The table lists the density, lattice parameter a and bulk modulus of 12 crystals of space group P-42m. All values were calculated with PET-OMat-S+D3(BJ) in UPET.

| crystal | density (g/cm³) | a (Å) | bulk modulus (GPa) |
|---|---|---|---|
| Zn4TeSe2S | 5.19 | 5.70 | 61 |
| Ga5CuS8 | 3.93 | 5.17 | 51 |
| Zn4Te2SeS | 5.32 | 5.82 | 56 |
| Al4Sb2AsP | 3.78 | 5.85 | 66 |
| Al4SbAs2P | 3.61 | 5.74 | 71 |
| In4SbAs2P | 5.38 | 6.17 | 52 |
| AlGa2BN4 | 5.02 | 4.26 | 219 |
| In4Sb2AsP | 5.42 | 6.28 | 49 |
| Cd4TeSe2S | 5.45 | 6.16 | 48 |
| Cd4Te2SeS | 5.52 | 6.27 | 47 |
| Mg4Te2SeS | 3.42 | 6.10 | 46 |
| CdHg3I8 | 5.96 | 6.26 | 14 |

Compare the lattice parameter a with the bulk modulus. Where the lattice parameter a is larger, the bulk modulus tends to be lower. Compare Al4Sb2AsP with Ga5CuS8. Al4Sb2AsP has a lattice parameter a of 5.85 Å, Ga5CuS8 one of 5.17 Å. Still, Al4Sb2AsP has a higher bulk modulus, with 66 GPa against 51 GPa. AlGa2BN4 has the highest bulk modulus, with 219 GPa. CdHg3I8 has the lowest, with 14 GPa. 3 crystals in the table contain aluminium. Their mean bulk modulus is 119 GPa. The mean for the others is 47 GPa.